## A look at phonon-limited resistivity at 300 K, shear modulus and bulk modulus in crystals of the CsCl type

Calculations with PBEsol in the unnamed plane-wave code give the phonon-limited resistivity at 300 K, shear modulus and bulk modulus of 16 crystals of the CsCl type, collected in the table below.

| crystal | resistivity from phonons at 300 K (μΩ cm) | shear modulus (GPa) | bulk modulus (GPa) |
|---|---|---|---|
| ScCd | 22.0 | 36 | 76.0 |
| ScCu | 21.6 | 44 | 98.8 |
| LuAu | 18.6 | 42 | 107.2 |
| LuAg | 13.8 | 37 | 84.5 |
| GaRu | 11.2 | 103 | 227.1 |
| GaNi | 11.0 | 48 | 176.3 |
| ScRu | 7.9 | 58 | 156.3 |
| GaCo | 7.5 | 75 | 201.4 |
| LiAg | 7.4 | 15 | 49.5 |
| ZrRu | 6.4 | 85 | 199.0 |
| HfRu | 5.6 | 105 | 213.7 |
| VMo | 5.1 | 77 | 243.7 |
| ZnCu | 4.4 | 37 | 136.4 |
| ZrOs | 4.1 | 105 | 225.1 |
| NbW | 4.0 | 88 | 250.7 |
| HfOs | 3.8 | 124 | 238.7 |

By and large, the higher the phonon-limited resistivity at 300 K, the lower the bulk modulus. The tendency has exceptions, among them GaRu and ZnCu. Although the phonon-limited resistivity at 300 K of GaRu is higher, at 11.2 μΩ cm against 4.4 μΩ cm, its bulk modulus is higher: 227.1 GPa against 136.4 GPa. Looking at phonon-limited resistivity at 300 K alone, ScCd leads with 22.0 μΩ cm, and HfOs trails with 3.8 μΩ cm.